Calculated change in volume per atom and substitution energy of gold-doped crystals

For 12 gold-doped crystals, the change in volume per atom and substitution energy were calculated with SevenNet-l3i5, using SevenNet. The values are collected below.

```
crystal,crystal structure,defect,change in volume (%),substitution energy (eV)
Li,R-3m,"Au-doped, cell of 48 atoms",-2.0,-1.54
Ag,fcc,"Au-doped, cell of 27 atoms",0.0,-0.16
Pd,fcc,"Au-doped, cell of 27 atoms",0.7,-0.28
ZnCd3Te4,P-43m,"Au-doped, cell of 32 atoms",1.0,1.03
ZrRuP,P-62m,"Au-doped, cell of 27 atoms",1.4,1.50
AlCuPt2,P4/mmm,"Au-doped, cell of 32 atoms",1.4,0.65
LiGa2Pd,Heusler,"Au-doped, cell of 32 atoms",1.4,0.90
PdSe2,Pa-3,"Au-doped, cell of 24 atoms",2.0,0.90
Mg4ZnO5,R-3m,"Au-doped, cell of 40 atoms",2.1,4.32
ZnAg2SiO4,Pc,"Au-doped, cell of 32 atoms",2.2,3.85
Co,fcc,"Au-doped, cell of 27 atoms",2.7,1.03
CoNi3Si8,Cmmm,"Au-doped, cell of 24 atoms",5.6,2.53
```

The change in volume per atom is largest for Au-doped CoNi3Si8 (5.6 %) and smallest for Au-doped Li (−2.0 %). The change in volume per atom and the substitution energy tend to go together. A larger change in volume per atom usually comes with a higher substitution energy. This does not hold for Au-doped AlCuPt2 against Au-doped ZnCd3Te4. With 1.4 % its change in volume per atom is larger than the 1.0 % of Au-doped ZnCd3Te4, but its substitution energy is lower: 0.65 eV compared with 1.03 eV. For these energies, the defects are taken as neutral and the atoms are exchanged with the pure elements.